**Effective electron mass and band gap of crystals that contain selenium: calculated values**

The effective electron mass and band gap of 6 crystals that contain selenium are given below. These values come from calculations with PBE in FLEUR. The crystal structures were relaxed beforehand with r2SCAN. The mean atomic mass is not a calculated result. It follows directly from the chemical formula.

```
crystal       structure  electron mass (mₑ)  band gap (eV)  mean atomic mass (u)
MgZnSe2            R-3m                0.22           0.34                  61.9
KTlAg6Se4            Cm                0.23           0.38                 100.5
RbAgSe     half-Heusler                0.09           0.43                  90.8
LiAsSe2            R-3m                0.16           0.84                  60.0
NaBiSe2            R-3m                0.17           1.11                  97.5
CsNaSe     half-Heusler                0.30           1.56                  78.3
```

Does the effective electron mass follow the mean atomic mass? For these crystals, no clear pattern emerges. Look at the column for the effective electron mass. Its largest entry, 0.30 mₑ, is that of CsNaSe. Its smallest entry, 0.09 mₑ, is that of RbAgSe.